Longitudinal speed of sound, transverse speed of sound, shear modulus and maximum zone-centre phonon frequency without LO shift of crystals of three elements

I ran PET-OMat-S calculations in UPET 0.3.1 on 15 crystals of three elements to get their longitudinal speed of sound, transverse speed of sound, shear modulus and maximum zone-centre phonon frequency without LO shift. The table gives the results.

\begin{tabular}{lrrrr}
\hline
crystal & longitudinal speed of sound (km/s) & transverse speed of sound (km/s) & shear modulus (GPa) & max. phonon at Γ, no LO shift (cm⁻¹) \\
\hline
CuAg2O2 (R-3m) & 4.3 & 1.62 & 21.9 & 375 \\
Sc4GaPt3 (R-3m) & 4.1 & 1.78 & 30.0 & 236 \\
NiCuRu2 (R3m) & 5.7 & 3.08 & 99.8 & 260 \\
TiNb2N3 (P4/mmm) & 7.6 & 3.77 & 102.1 & 569 \\
LiInS2 (R3m) & 4.0 & 2.15 & 15.2 & 389 \\
ZrCrN2 (P-6) & 7.1 & 3.86 & 96.6 & 662 \\
NbV2Al (Ama2) & 5.4 & 1.92 & 22.4 & 331 \\
FeCo2Cu (P4/mmm) & 5.6 & 2.97 & 76.7 & 273 \\
HfPdSi2 (Pmc2\_1) & 4.6 & 2.14 & 39.6 & 407 \\
Zn3Ag3Sn2 (Pmm2) & 3.0 & 1.10 & 9.8 & 161 \\
HfVO4 (P2\_1) & 6.6 & 3.46 & 84.8 & 767 \\
ScNbGa2 (P4/mmm) & 5.5 & 3.00 & 59.0 & 239 \\
Co6WMo (P-6m2) & 6.0 & 3.39 & 132.0 & 292 \\
VWN2 (Imm2) & 7.5 & 4.28 & 210.3 & 655 \\
Na3Ag3As2 (R-3m) & 3.0 & 1.43 & 9.6 & 242 \\
\hline
\end{tabular}

The transverse speed of sound ranges from 1.10 km/s for Zn3Ag3Sn2 to 4.28 km/s for VWN2. I see the longitudinal speed of sound and the transverse speed of sound rising together in most cases: a crystal with a higher longitudinal speed of sound usually has a higher transverse speed of sound.

Compare CuAg2O2 with LiInS2: the first has the higher longitudinal speed of sound (4.3 km/s against 4.0 km/s) and still the lower transverse speed of sound (1.62 km/s against 2.15 km/s). Mean transverse speed of sound: 3.97 km/s over the 3 crystals that contain nitrogen, 2.34 km/s over the rest.